## Table of shear modulus, mean nearest-neighbour distance and formation energy: crystals that contain zirconium

This table collects 14 crystals that contain zirconium. Their shear modulus, mean nearest-neighbour distance and formation energy were calculated with SevenNet 0.13.0 at the SevenNet-l3i5 level.

```
crystal              shear modulus (GPa)  mean nearest-neighbour distance (Å)  formation energy (eV/atom)
ZrTiW2Si4 (Pmm2)                    46.0                                 2.59                      -0.316
Zr2HfTiN4 (I-4m2)                  128.3                                 2.22                      -1.713
Zr2HfSiO8 (P2/m)                    88.2                                 1.97                      -3.077
Zr3Co3Si2Ge (P-6)                   58.2                                 2.53                      -0.791
ZrHf3N2 (Immm)                      57.6                                 2.24                      -1.271
ScZr2Hf2AlN2 (P3m1)                 48.1                                 2.45                      -1.040
Sc2ZrAs2S2 (Pmmm)                   41.9                                 2.64                      -1.341
ZrHf3TiN5 (Imm2)                   121.8                                 2.22                      -1.757
Zr4Nb2CN5 (Pm)                     116.8                                 2.25                      -1.365
ZrNbO4 (Pmn2_1)                     64.0                                 2.06                      -2.806
ZrCuP (P-62m)                       44.8                                 2.52                      -0.846
CsZr2BiO6 (P4/mmm)                  66.2                                 2.26                      -2.399
Zr3GeO8 (P2/m)                      87.5                                 2.03                      -2.831
ZrAlIr4 (F-43m)                     55.8                                 2.75                      -0.454
```

The shear modulus spans from 41.9 GPa for Sc2ZrAs2S2 up to 128.3 GPa for Zr2HfTiN4. Looking at shear modulus and mean nearest-neighbour distance side by side, most crystals with a higher shear modulus show a smaller mean nearest-neighbour distance. An example that goes the other way: the shear modulus of Zr4Nb2CN5 (116.8 GPa) is higher than that of ZrNbO4 (64.0 GPa), and still Zr4Nb2CN5 has a larger mean nearest-neighbour distance, 2.25 Å compared with 2.06 Å. If you split the table, the 5 crystals that contain nitrogen come to a mean shear modulus of 94.5 GPa, compared with 61.4 GPa for the rest.